Let's start with the table. It holds the ionisation energy, mean nearest-neighbour distance and electron affinity of 14 films that contain tin, all computed with PBE in VASP.

```
crystal,crystal structure,film,ionisation energy (eV),mean nearest-neighbour distance (Å),electron affinity (eV)
SnSiO4(100),P2_1,9.3 Å,8.118,1.701,5.6
GeSnO4(010),P2_12_12,7.7 Å,7.371,1.872,6.1
Zn2SnO4(010),Pbam,4.9 Å,6.133,1.948,4.6
Si3GeSnC3(11-20),P3m1,8.5 Å,4.431,1.957,4.2
HfSnO4(100),Cmmm,10.3 Å,7.252,2.037,6.2
Sn3N4(0001),P6_3/m,3.5 Å,6.052,2.037,4.9
SnO2(100),rutile,7.2 Å,7.971,2.051,6.5
CdSnO3(001),C2/m,21.6 Å,7.152,2.083,6.3
Mg2Sn2TeC2S(11-20),–,"8 Å, S at the surface",4.447,2.270,4.4
HfSnS4(110),I4_1/a,6.6 Å,5.521,2.454,5.4
SnSe2(001),Fd-3m,5.5 Å,5.518,2.636,4.9
Sn2Sb2Se5(010),Cm,11.8 Å,4.728,2.675,3.8
Cs2SnCl6(100),Fm-3m,3.8 Å,6.951,2.714,4.0
CdSnTe3(11-20),R3m,4.4 Å,5.040,2.863,3.9
```

As a rough pattern, crystals with a higher ionisation energy also tend to have a larger electron affinity, though not every pair follows it. Not every pair fits. For Cs2SnCl6(100) the ionisation energy is 6.951 eV and for SnSe2(001) it is 5.518 eV, so Cs2SnCl6(100) is ahead there. Its electron affinity, however, is smaller: 4.0 eV for Cs2SnCl6(100), 4.9 eV for SnSe2(001). The ionisation energy spans from 4.431 eV for Si3GeSnC3(11-20) up to 8.118 eV for SnSiO4(100).